Below are 11 crystals of space group Cm. For each, Debye temperature, bulk modulus and minimum optical phonon frequency were calculated with PET-OMat-S, using UPET.

```
crystal     elastic Debye temperature (K)  bulk modulus (GPa)  min. optical phonon at Γ (cm⁻¹)
Ti3CrCN3                           834.46               255.2                              146
InB5P6                             672.68               121.7                               61
ZrHf2TiN4                          542.35               244.8                              121
YAlIn2N4                           414.51               125.6                               89
AlGa2In2P5                         368.40                69.2                               62
Si7Ge4Sn3                          361.66                62.2                               45
AlGa6SbAs6                         309.66                56.7                               56
TiSnSe2S2                          239.99                34.2                               33
Zn5HgTe5S                          203.03                42.8                               21
AlIn4Sb5                           194.83                40.0                               33
Sn2Bi2Se5                          168.36                30.6                               28
```

Ti3CrCN3 has the highest Debye temperature in the table, 834.46 K. The lowest Debye temperature belongs to Sn2Bi2Se5, with 168.36 K. A higher bulk modulus mostly goes with a higher Debye temperature. Compare ZrHf2TiN4 and InB5P6. For ZrHf2TiN4, the bulk modulus is 244.8 GPa, for InB5P6 it is 121.7 GPa. So the bulk modulus of ZrHf2TiN4 is higher. But the Debye temperature of ZrHf2TiN4, 542.35 K, is lower than that of InB5P6, 672.68 K. Of the crystals in the table, 3 contain nitrogen. Mean Debye temperature of this group: 597.11 K. Mean Debye temperature of the others: 314.83 K.